# Calculated entropy at 298 K, Debye temperature and elastic constant C44 for crystals of three elements

The 9 crystals of three elements in the following table were each treated with PET-OMAD-S in UPET, and the table shows the calculated entropy at 298 K, Debye temperature and elastic constant C44.

```
crystal         structure  entropy at 298 K (J/(K·mol of atoms))  elastic Debye temperature (K)  C44 (GPa)
GaAgTe2             I-42d                                     44                            183         23
MgSnAs2             I-42d                                     36                            237         29
LiCdAs       half-Heusler                                     35                            278         32
Ga2CdS4               I-4                                     31                            277         32
YRh3C               Pm-3m                                     30                            397         74
Al2CoRu            P4/mmm                                     23                            571        129
KTaO3    cubic perovskite                                     22                            585         92
BAsO4                 I-4                                     14                            509         52
InB2N3               P3m1                                     11                            723        109
```

Of the crystals in the table, Al2CoRu has the highest elastic constant C44 (129 GPa) and GaAgTe2 the lowest elastic constant C44 (23 GPa). As the elastic constant C44 becomes higher, the Debye temperature mostly becomes higher too, with some exceptions. YRh3C and BAsO4 go against this tendency. The elastic constant C44 is higher for YRh3C (74 GPa) than for BAsO4 (52 GPa), whereas the Debye temperature of YRh3C, 397 K, is lower than that of BAsO4, 509 K. For the 3 crystals that contain arsenic, the mean elastic constant C44 comes to 38 GPa. For all other crystals it is 76 GPa.